# Table: mean nearest-neighbour distance and density of crystals of space group Imm2

For 10 crystals of space group Imm2, we calculated the mean nearest-neighbour distance and density with MACE-MPA-0, using MACE. The results are collected in the following table.

```
crystal      mean nearest-neighbour distance (Å)  density (g/cm³)
TaNbC2                                     2.281           10.540
BaCaHf2O6                                  2.180            7.471
Nb2AsP                                     2.549            7.339
ZnCdSnO3                                   2.144            5.944
ZnCu3O4                                    1.997            5.922
BaCaZr2O6                                  2.202            5.222
BaCaTi2O6                                  2.023            4.789
Si6Ge3Sn2C5                                2.058            4.562
CaMgCuO3                                   2.003            4.188
Mg3ZnO4                                    2.012            3.689
```

Crystals with a larger mean nearest-neighbour distance mostly have a higher density as well. This does not hold for Si6Ge3Sn2C5 and ZnCu3O4. The mean nearest-neighbour distance of Si6Ge3Sn2C5 is larger (2.058 Å against 1.997 Å), but its density of 4.562 g/cm³ is lower than the 5.922 g/cm³ of ZnCu3O4.